Calculations with FLEUR MaX-R8.1 at the LDA (VWN) level furnish the density of states near the Fermi level and Fermi velocity of the 12 crystals of four elements collected in the following table. The geometries used here are those obtained from an earlier relaxation with PBEsol. The column giving the mean atomic mass is derived from the formula, not from the calculations.

```
crystal           DOS within 0.2 eV of the Fermi level (states/eV per atom)  mean atomic mass (u)  mean Fermi velocity (×10⁵ m/s)
TiAlCoRh (Pmmm)                                                        0.84                 59.17                            2.60
ZrNbCN (P4/mmm)                                                        0.36                 52.54                            7.87
AlCoCuRu (P4mm)                                                        1.30                 62.63                            2.43
HfVCN (P4/mmm)                                                         0.61                 63.86                            4.47
YScGaAu (F-43m)                                                        0.81                100.14                            3.26
TiAlCoIr (Pmmm)                                                        0.66                 81.50                            2.89
ScZrGaAu (F-43m)                                                       1.37                100.72                            1.85
TiCuPtW (P4mm)                                                         1.10                122.58                            2.00
TiNiCuW (P4mm)                                                         0.76                 88.49                            2.58
TiVCN (P3m1)                                                           0.96                 31.21                            2.01
NiRuSiGe (P4mm)                                                        0.35                 65.12                            4.95
TaCoIrRu (Pmmm)                                                        0.87                133.29                            3.92
```

Taken as a whole, the table shows the Fermi velocity decreasing as the density of states near the Fermi level increases, albeit not in every case. Compare TaCoIrRu with TiNiCuW: the density of states near the Fermi level is higher for TaCoIrRu (0.87 states/eV per atom, against 0.76 states/eV per atom), whereas the Fermi velocity is higher (3.92 ×10⁵ m/s, against 2.58 ×10⁵ m/s). A mean density of states near the Fermi level of 1.05 states/eV per atom is found for the 3 crystals that contain copper, and one of 0.76 states/eV per atom for the remaining crystals.

The calculations leave open whether every crystal considered here can be produced, and certain of them are known only as hypothetical structures.